Results on volume per atom and density for crystals that contain scandium

This report covers 12 crystals that contain scandium. Their volume per atom and density were obtained from MACE-MPA-0+D3(BJ) calculations carried out in MACE 0.3.16 and are given in the following table. The column for mean atomic mass requires no calculation, since it is determined by the formula.

| crystal | structure | mean atomic mass (u) | volume per atom (Å³) | density (g/cm³) |
|---|---|---|---|---|
| ScSbTeSe2 | R3m | 90 | 26.241 | 5.724 |
| ScTaPb2O6 | I4/m | 74 | 13.501 | 9.056 |
| YScIn2N4 | P3m1 | 52 | 15.741 | 5.532 |
| LaLuSc2O6 | R3 | 50 | 12.999 | 6.384 |
| YScInN3 | P-3m1 | 48 | 12.833 | 6.269 |
| ScTaO4 | P-4m2 | 48 | 10.516 | 7.630 |
| LaYScAlO6 | I-4 | 40 | 11.624 | 5.653 |
| YScO3 | C2/m | 36 | 12.387 | 4.876 |
| KScZr2O6 | Amm2 | 36 | 14.470 | 4.160 |
| ScTi2AgO6 | I-42m | 34 | 10.848 | 5.274 |
| ScAlGa2O6 | R3 | 31 | 9.896 | 5.158 |
| Sc2TiSiO7 | Cm | 25 | 12.402 | 3.382 |

At the upper end of the range, ScSbTeSe2 reaches a volume per atom of 26.241 Å³. At the lower end stands ScAlGa2O6, with 9.896 Å³. Where the mean atomic mass is higher, the volume per atom is usually larger too.

One departure from the trend concerns ScTaO4 and Sc2TiSiO7. With a mean atomic mass of 48 u, ScTaO4 lies above Sc2TiSiO7 at 25 u, but its volume per atom, 10.516 Å³, is smaller than that of Sc2TiSiO7, 12.402 Å³. Taking separately the 9 crystals that contain oxygen, one obtains a mean volume per atom of 12.071 Å³. The other crystals give a mean of 18.272 Å³.